Listed below are 11 point defects in crystals that contain lead. For each, the maximum gap near the Fermi level and change in volume per atom were calculated with PBEsol, using VASP 6.6.1.

\begin{tabular}{lrrrr}
\hline
crystal & crystal structure & defect & max. gap near the Fermi level (eV) & change in volume (\%) \\
\hline
RbPb2I5 & I4/mcm & 5\% Se & 1.68 & -0.30 \\
TlPbI3 & Cmcm & In-doped, cell of 30 atoms & 0.89 & -1.21 \\
La2PbS4 & I-42d & Au-doped, cell of 28 atoms & 1.37 & 0.04 \\
PbTiO3 & P4mm & Se-doped, cell of 30 atoms & 0.95 & 1.11 \\
SrHfTiPbO6 & Pmm2 & 4.17\% F & 2.61 & 0.69 \\
CdPbS2 & Pmn2\_1 & 25\% Bi & 0.68 & -1.01 \\
Si5PbC6 & P3m1 & Ga-doped, cell of 36 atoms & 1.02 & 0.63 \\
Pb2SeS & C2/m & 6.25\% Al & 0.47 & -1.85 \\
NbCoPb & half-Heusler & Mo-doped, cell of 24 atoms & 0.90 & -0.42 \\
Sn2PbC3 & P3m1 & Al-doped, cell of 24 atoms & 0.20 & -2.14 \\
ZrTiPb2O6 & I4mm & Sc-doped, cell of 40 atoms & 2.17 & -0.52 \\
\hline
\end{tabular}

In most cases, the crystal with the larger maximum gap near the Fermi level also has the larger change in volume per atom. Some pairs break this pattern. Against the trend, the change in volume per atom of Sc-doped ZrTiPb2O6 is smaller than that of Se-doped PbTiO3, at -0.52 % against 1.11 %. This holds although the maximum gap near the Fermi level of Sc-doped ZrTiPb2O6 is larger, at 2.17 eV against 0.95 eV. Likewise, RbPb2I5 with 5% Se runs against the tendency when compared with Ga-doped Si5PbC6. Its maximum gap near the Fermi level of 1.68 eV is larger than the 1.02 eV of Ga-doped Si5PbC6. Its change in volume per atom of -0.30 % is smaller than the 0.63 % of Ga-doped Si5PbC6. SrHfTiPbO6 with 4.17% F has the largest maximum gap near the Fermi level, with 2.61 eV. Al-doped Sn2PbC3 has the smallest, with 0.20 eV. For the 3 crystals that contain oxygen, the maximum gap near the Fermi level averages 1.91 eV. For all others it averages 0.90 eV.